For 12 crystals of the CdI2 type I calculated volume per atom, minimum optical phonon frequency and lattice parameter c with PET-OMAD-S. The runs were done in UPET, and the results are in the table.

\begin{tabular}{lrrr}
\hline
crystal & volume per atom (Å³) & min. optical phonon at Γ (cm⁻¹) & c (Å) \\
\hline
WMo2 & 15.464 & 173.2 & 2.721 \\
NbRe2 & 15.448 & 119.7 & 2.734 \\
Ti2O & 11.877 & 178.6 & 4.722 \\
PtTe2 & 24.462 & 105.3 & 5.180 \\
BaGe2 & 26.938 & 103.0 & 5.283 \\
Sc2C & 17.551 & 202.0 & 5.630 \\
SnTe2 & 29.868 & 106.1 & 5.689 \\
IrRu2 & 13.586 & 113.6 & 6.566 \\
PtRu2 & 13.906 & 83.4 & 6.651 \\
LiAu2 & 15.685 & 18.0 & 6.800 \\
AuPd2 & 15.351 & 72.8 & 6.829 \\
LiAg2 & 16.007 & 59.5 & 6.832 \\
\hline
\end{tabular}

The largest lattice parameter c in the table belongs to LiAg2 (6.832 Å), the smallest to WMo2 (2.721 Å). There is an inverse tendency between lattice parameter c and minimum optical phonon frequency. Where the lattice parameter c is larger, the minimum optical phonon frequency is mostly lower. Compare Sc2C with NbRe2: lattice parameter c 5.630 Å against 2.734 Å, so Sc2C has the larger lattice parameter c. Its minimum optical phonon frequency, 202.0 cm⁻¹, is still higher than the 119.7 cm⁻¹ of NbRe2. With lattice parameter c at 5.630 Å and 5.689 Å, Sc2C and SnTe2 are almost equal there, yet their minimum optical phonon frequency differs: 202.0 cm⁻¹ against 106.1 cm⁻¹.